### Calculated minimum optical phonon frequency, density and volume per atom: crystals of space group Fm-3m

Calculated minimum optical phonon frequency, density and volume per atom of 11 crystals of space group Fm-3m are given below. Method: PET-MAD-S 1.6. Program: UPET 0.3.1.

```
crystal,min. optical phonon at Γ (cm⁻¹),density (g/cm³),volume per atom (Å³)
InPt7,73.16,19.5,15.73
InW3,79.50,16.4,16.89
Rh7Sn,101.37,12.2,14.31
InPd7,81.90,11.6,15.39
Tl6I3N,-107.05,6.5,41.60
Cs2CdHgH6,-837.20,6.2,15.63
AlPb2PS6,-165.28,5.5,20.24
K2PbIF6,-106.77,3.6,24.49
Cs2LaTlCl6,-46.61,3.5,39.09
K2PbClF6,-110.14,3.4,21.20
Li3WCl6,-195.50,3.0,22.76
```

The highest density belongs to InPt7, at 19.5 g/cm³. The lowest belongs to Li3WCl6, at 3.0 g/cm³. Crystals with a higher minimum optical phonon frequency mostly have a higher density as well.

The tendency does not hold for Cs2LaTlCl6 and Cs2CdHgH6. Although the minimum optical phonon frequency of Cs2LaTlCl6 (-46.61 cm⁻¹) is higher than that of Cs2CdHgH6 (-837.20 cm⁻¹), its density (3.5 g/cm³) is lower than that of Cs2CdHgH6 (6.2 g/cm³). The 3 crystals that contain indium have a mean density of 15.8 g/cm³, the others one of 5.5 g/cm³.

A negative frequency in this table stands for an imaginary mode, which shows that the structure as given is not stable.